With rev-vdW-DF2 in CP2K, the lattice parameter a and band gap were calculated for 6 crystals of space group Cmmm that contain tin. The results are listed in the table. No calculation gives the mean atomic mass. It is read from the formula.

\begin{tabular}{lrrr}
\hline
crystal & mean atomic mass (u) & a (Å) & band gap (eV) \\
\hline
Li7Sn2 & 31.8 & 9.9707 & 0.00 \\
GeSn3O8 & 46.4 & 6.6810 & 0.35 \\
HfSnO4 & 60.2 & 6.8211 & 2.17 \\
SnBrCl & 78.0 & 9.4077 & 1.77 \\
ZrSnSe4 & 87.6 & 9.0367 & 0.00 \\
Sn8Pb2Te8SeS & 124.8 & 6.3798 & 0.00 \\
\hline
\end{tabular}

For these crystals, the band gap cannot be told from the mean atomic mass. No clear relation is found.